**Crystals of space group Imma: volume per atom and maximum atomic spin moment**

For 9 crystals of space group Imma, the volume per atom and maximum atomic spin moment were calculated with PBE using VASP. The results are given in the table. Mean atomic masses were computed from the formula of each crystal and are not results of the calculations.

```
crystal   mean atomic mass (u)  volume per atom (Å³)  max. spin moment of an atom (μB)
VSnS4                       50                 21.98                              0.96
AlCo                        43                 12.09                              0.00
Mn5CuAu4                   113                 15.89                              3.86
Fe3Co2Pt                    80                 12.39                              2.81
CrFeCoO4                    33                 10.07                              2.79
Li2MnGe2                    43                 16.22                              3.23
MgV2O4                      27                 10.73                              2.02
MnFeCoS4                    43                 15.32                              2.78
Cr2NiO4                     32                 10.29                              2.75
```

With some exceptions, the crystals with a larger volume per atom are also those with a higher mean atomic mass. Compared with Fe3Co2Pt, Li2MnGe2 has a larger volume per atom (16.22 Å³ against 12.39 Å³) and nevertheless a lower mean atomic mass (43 u against 80 u). The volume per atom ranges from 10.07 Å³ for CrFeCoO4 to 21.98 Å³ for VSnS4. Averaged over the 3 crystals that contain oxygen, the volume per atom is 10.36 Å³, while the other crystals give a mean of 15.65 Å³.